### Density, volume per atom, degree of spin polarisation near the Fermi level and formation energy of crystals of space group R3

In this example we look at 8 crystals of space group R3. For each of them the table gives the density, volume per atom, degree of spin polarisation near the Fermi level and formation energy, all calculated with PBEsol using the unnamed plane-wave code.

\begin{tabular}{lrrrr}
\hline
crystal & density (g/cm³) & volume per atom (Å³) & degree of spin polarisation (\%) & formation energy (eV/atom) \\
\hline
CrIr3Si4 & 11.771 & 13.066 & 17.38 & -0.52 \\
TiNiBi2Se6 & 7.056 & 23.495 & 16.62 & -0.44 \\
Ti2MnFeO6 & 4.961 & 10.125 & 94.50 & -2.33 \\
CrFe3Si4 & 6.280 & 10.968 & 9.74 & -0.55 \\
TiCr3O6 & 5.229 & 9.521 & 99.75 & -2.24 \\
FeRuBi2O6 & 9.205 & 12.102 & 27.76 & -1.11 \\
CrRu3Si4 & 7.680 & 12.636 & 14.01 & -0.61 \\
FeCo3Si3Ge & 7.387 & 10.946 & 49.40 & -0.57 \\
\hline
\end{tabular}

The density and the volume per atom generally go up together here: where the density is higher, the volume per atom is usually larger too. We should not expect the rule to hold for every pair. For FeRuBi2O6 and TiNiBi2Se6, the density values are 9.205 g/cm³ and 7.056 g/cm³, so FeRuBi2O6 has the higher one, but the volume per atom values are 12.102 Å³ and 23.495 Å³, and the volume per atom of FeRuBi2O6 is smaller.

Density depends on just two quantities: the mean atomic mass and the volume per atom. Dividing the first, in u, by the second, in Å³, and multiplying by 1.6605 gives the density in g/cm³. It can also help to split the table into groups. The 3 crystals that contain titanium have a mean density of 5.749 g/cm³, while the rest have a mean of 8.465 g/cm³.